Listed below are the minimum direct gaps of 9 crystals of three elements, as calculated with HSE06 using the unnamed plane-wave code. The crystal structures were relaxed beforehand with r2SCAN+D3(BJ). The mean atomic mass is given for reference and is derived from the chemical formula alone.

| crystal | minimum direct gap (eV) | mean atomic mass (u) |
|---|---|---|
| Au2SO4 (Fddd) | 2.588 | 70.00 |
| NbBr3O (C2/m) | 2.372 | 69.72 |
| SnSeS (P2/m) | 1.731 | 76.58 |
| SnBr2F2 (Cmmm) | 2.700 | 63.30 |
| SbBr3O (C2/m) | 0.913 | 75.49 |
| HfSeS (P2/m) | 1.505 | 96.51 |
| WMoS4 (P-3m1) | 1.951 | 68.01 |
| ZrSeS (P2/m) | 1.372 | 67.42 |
| TaBr3O (C2/m) | 2.918 | 87.33 |

The minimum direct gap is largest for TaBr3O (2.918 eV) and smallest for SbBr3O (0.913 eV). A systematic dependence of the mean atomic mass on the minimum direct gap cannot be identified from these data.